### Calculated Poisson's ratio, longitudinal speed of sound, elastic constant C11 and volume per atom of crystals with the rock-salt structure that contain selenium

Below are 7 crystals with the rock-salt structure that contain selenium. Their Poisson's ratio, longitudinal speed of sound, elastic constant C11 and volume per atom come from r2SCAN calculations run in the unnamed code.

```
crystal,Poisson's ratio,longitudinal speed of sound (km/s),C11 (GPa),volume per atom (Å³)
BaSe,0.2529,3.762,88,36.71
SnSe,0.2502,3.981,136,27.20
LaSe,0.2973,4.321,178,28.47
GeSe,0.1900,4.739,174,22.18
YSe,0.3167,4.749,205,23.89
ScSe,0.2833,5.414,211,20.35
MgSe,0.2153,5.538,125,20.48
```

The volume per atom and the longitudinal speed of sound tend to run against each other. A larger volume per atom usually comes with a lower longitudinal speed of sound. Compare LaSe and SnSe: the volume per atom is 28.47 Å³ for LaSe and 27.20 Å³ for SnSe, while the longitudinal speed of sound is 4.321 km/s and 3.981 km/s. So here the larger volume per atom goes with the higher longitudinal speed of sound.